Maximum shift of a host atom and outward shift of the neighbours, point defects in crystals that contain oxygen

This table gives 18 point defects in crystals that contain oxygen with their maximum shift of a host atom and outward shift of the neighbours, calculated in MACE 0.3.16 with MACE-MPA-0.

```
crystal    crystal structure                                                                                     defect  max. shift of a host atom (Å)  mean outward shift of neighbours (Å)
MgZnO2                  C2/m                                        O vacancy (next to 3 Mg and 3 Zn), cell of 31 atoms                          0.473                                −0.062
Ba2LiOsO6              Fm-3m                                                               Ba vacancy, cell of 39 atoms                          0.052                                 0.048
FeBO3                   R-3c                                                                B vacancy, cell of 39 atoms                          0.257                                 0.257
AlCuO2              P6_3/mmc                     Al vacancy, −2.4% biaxial strain in the (0001) plane, cell of 31 atoms                          0.112                                 0.110
CuSnO2                    Pm                                                  O vacancy (site 1 of 6), cell of 23 atoms                          0.288                                 0.119
LuVFeO4                  R3m                                         O vacancy (next to 3 Lu and 1 V), cell of 27 atoms                          0.496                                 0.163
ScInCdO4                 R3m                                                               Cd vacancy, cell of 27 atoms                          0.100                                 0.085
HfGeO4                  Cmmm                                                               Ge vacancy, cell of 23 atoms                          0.496                                 0.247
Na3VO4                 I-42m  V-on-Na antisite (site 1 of 2), +2.4% biaxial strain in the (001) plane, cell of 32 atoms                          0.229                                −0.228
BaSrTi2O6               Imm2                                                  O vacancy (site 3 of 3), cell of 29 atoms                          0.130                                 0.089
Ir3WO8                  Cmmm                                                  O vacancy (site 1 of 3), cell of 23 atoms                          0.645                                −0.383
Al2SiO5                  P-1                                          Al-on-Si antisite (site 1 of 2), cell of 32 atoms                          0.122                                 0.109
SrCaCu2O4             P4/mmm                                                        Ca-on-Sr antisite, cell of 32 atoms                          0.076                                −0.072
MgZn3O4                  R3m                                                 Zn vacancy (site 3 of 3), cell of 31 atoms                          0.198                                 0.144
Y2ScAlO6               P-6m2                                                 O vacancy (next to 3 Sc), cell of 29 atoms                          0.099                                 0.053
CaSO4                 Pmn2_1                                                  O vacancy (site 1 of 3), cell of 23 atoms                          0.866                                −0.248
ZrO2                P4_2/mnm                                                                O vacancy, cell of 23 atoms                          0.153                                 0.120
TaCrO4                  Cmmm                                                        Cr-on-Ta antisite, cell of 24 atoms                          0.114                                 0.020
```

Sorting by maximum shift of a host atom gives no clear trend in outward shift of the neighbours. The largest maximum shift of a host atom belongs to the O vacancy in CaSO4 (0.866 Å), the smallest maximum shift of a host atom to the Ba vacancy in Ba2LiOsO6 (0.052 Å).